Calculations with PET-OMAD-S in UPET gave the volume per atom and formation energy of the 12 crystals that contain silver in this table.

```
crystal	volume per atom (Å³)	formation energy (eV/atom)
AgMo (Pmma)	15.8	0.492
Hf2AgN3 (R-3m)	13.3	-1.305
CuAgS (Pnma)	16.8	-0.117
NaLi4Ag3S4 (P-43m)	17.6	-0.796
Mg3ZnAg2 (P6_3/mmc)	18.7	0.059
Ag5I2Cl3 (Immm)	22.9	-0.347
AgSe (Cccm)	24.5	0.026
Cd3Ag3AsP2 (P-6)	18.6	0.104
MgZn3Ag2 (Cmcm)	15.8	-0.038
AgAu2Pt3 (Amm2)	15.9	0.025
Ag3SBr (Fmm2)	21.4	-0.152
CaHfAg2Sn4 (P4/mmm)	21.7	-0.308
```

Sorting by formation energy does not sort the crystals by volume per atom in any clear way. The highest formation energy belongs to AgMo, at 0.492 eV/atom, and the lowest formation energy to Hf2AgN3, at −1.305 eV/atom.